# Films that contain cadmium and their minimum direct gap and ionisation energy

For 6 films that contain cadmium, we calculated the minimum direct gap and ionisation energy with PBE as implemented in CP2K. The crystal structures had been relaxed beforehand with a different method, r2SCAN.

\begin{tabular}{lrrrr}
\hline
crystal & crystal structure & film & minimum direct gap (eV) & ionisation energy (eV) \\
\hline
CdPbSeS(11-20) & P3m1 & 4.1 Å & 1.4 & 5.25 \\
Cd2HgTeS2(11-20) & P3m1 & 6.4 Å & 1.5 & 5.40 \\
ZnCdTe2(010) & Cm & 11.1 Å & 1.5 & 5.18 \\
MgCdHg3S5(100) & Imm2 & 4.1 Å & 1.6 & 5.75 \\
MgCd2S3(010) & Imm2 & 18.4 Å & 1.9 & 6.32 \\
MgCdS2(11-20) & P3m1 & 6.1 Å & 2.6 & 6.27 \\
\hline
\end{tabular}

On the whole, the minimum direct gap and the ionisation energy rise together, with a larger minimum direct gap mostly matching a higher ionisation energy. A departure from this pattern appears for ZnCdTe2(010) and CdPbSeS(11-20). The minimum direct gap is larger for ZnCdTe2(010) (1.5 eV) than for CdPbSeS(11-20) (1.4 eV), yet the ionisation energy is lower for ZnCdTe2(010) (5.18 eV) than for CdPbSeS(11-20) (5.25 eV).

Averaged over the 3 crystals that contain magnesium, the minimum direct gap is 2.0 eV, against 1.5 eV for the rest. Across the table, the minimum direct gap spans from 1.4 eV for CdPbSeS(11-20) up to 2.6 eV for MgCdS2(11-20).